We computed the band gap and maximum zone-centre phonon frequency without LO shift of 6 crystals that contain chlorine at the PBE+D3(BJ) level in GPAW, and the table gathers the values.

```
crystal         structure  band gap (eV)  max. phonon at Γ, no LO shift (cm⁻¹)
CsHgCl3  cubic perovskite          0.000                                 218.1
NiCl2                R-3m          1.043                                 262.7
TiAsCl               P3m1          0.514                                 320.1
AuCl             P4_2/ncm          1.757                                 335.5
NbBiCl8              C2/m          0.520                                 373.9
Zn2NCl               P3m1          0.000                                 585.3
```

Knowing the band gap of a crystal in this set says little about its maximum zone-centre phonon frequency without LO shift.